In SevenNet, with SevenNet-0, the transverse speed of sound, bulk modulus and shear modulus were calculated for 11 crystals that contain sulfur, and the table reports the results. Mean atomic masses in the table follow directly from the formulas and are not results of the calculations.

| crystal | structure | transverse speed of sound (km/s) | bulk modulus (GPa) | mean atomic mass (u) | shear modulus (GPa) |
|---|---|---|---|---|---|
| LaTiSO2 | P4/mmm | 3.14 | 143.07 | 50.17 | 54 |
| ZnBeS2 | I-42d | 3.38 | 75.95 | 34.63 | 38 |
| AlGaW2S8 | Cm | 2.46 | 68.68 | 60.07 | 30 |
| MnCdS2 | I-42d | 1.97 | 53.50 | 57.87 | 16 |
| Pb4SeS3 | Pmmm | 1.64 | 47.92 | 125.49 | 20 |
| NaNiCuS2 | P3m1 | 1.97 | 47.83 | 41.87 | 16 |
| HgS | zinc blende | 1.08 | 45.01 | 116.33 | 8 |
| BaSO4 | Cmcm | 2.04 | 43.25 | 38.90 | 15 |
| Li2MgSnSe2S2 | Pc | 1.99 | 30.64 | 47.37 | 13 |
| CuAg2SeC3S2N3 | Cm | 1.10 | 21.99 | 41.70 | 4 |
| Si2GeSn3S12 | P1 | 1.88 | 21.15 | 48.31 | 11 |

The shear modulus and the transverse speed of sound tend to rise together: crystals with a higher shear modulus mostly show a higher transverse speed of sound. With a shear modulus of 20 GPa, Pb4SeS3 exceeds Li2MgSnSe2S2 (13 GPa) in this respect, yet the transverse speed of sound of Pb4SeS3, 1.64 km/s, is lower than that of Li2MgSnSe2S2, 1.99 km/s. Of the entries, 3 contain selenium, and their mean transverse speed of sound is 1.58 km/s, compared with 2.24 km/s for the remaining crystals. The highest transverse speed of sound in the table belongs to ZnBeS2 (3.38 km/s), the lowest to HgS (1.08 km/s).